The table gives the change in volume per atom and distance to the site's neighbours of 13 molybdenum-doped crystals, all of which I computed at the HISS level using the unnamed code.

| crystal | crystal structure | defect | change in volume (%) | mean distance to neighbours (Å) |
|---|---|---|---|---|
| TiCr2 | cubic Laves | Mo-doped, cell of 24 atoms | 1.794 | 2.471 |
| NbGaO4 | P2/c | Mo-doped, cell of 48 atoms | -0.135 | 1.961 |
| VRh | P4/mmm | Mo-doped, cell of 32 atoms | 1.160 | 2.627 |
| ZnWO4 | P2/c | Mo-doped, cell of 24 atoms | -0.101 | 1.925 |
| Rh3W | P6_3/mmc | Mo-doped, cell of 24 atoms | -0.083 | 2.683 |
| ZnS | wurtzite | Mo-doped, cell of 36 atoms | 0.731 | 2.392 |
| TiPt3 | Cu3Au type | Mo-doped, cell of 32 atoms | 0.449 | 2.783 |
| HfB2 | P6/mmm | Mo-doped, cell of 24 atoms | -1.781 | 2.472 |
| Cu3AsSe4 | I-42m | Mo-doped, cell of 32 atoms | 0.287 | 2.347 |
| ZnTe | zinc blende | Mo-doped, cell of 32 atoms | 0.484 | 2.682 |
| Cu3PSe4 | I-42m | Mo-doped, cell of 40 atoms | 1.023 | 2.364 |
| V3Ni | Pm-3n | Mo-doped, cell of 32 atoms | 0.819 | 2.698 |
| CdSiP2 | I-42d | Mo-doped, cell of 40 atoms | -0.862 | 2.394 |

The change in volume per atom does not follow the distance to the site's neighbours in any clear way here. In terms of distance to the site's neighbours, Mo-doped TiPt3 (2.783 Å) and Mo-doped ZnWO4 (1.925 Å) mark the two ends of the set. Mo-doped TiCr2 and Mo-doped HfB2 have nearly the same distance to the site's neighbours (2.471 Å and 2.472 Å) but clearly different changes in volume per atom (1.794 % and -1.781 %).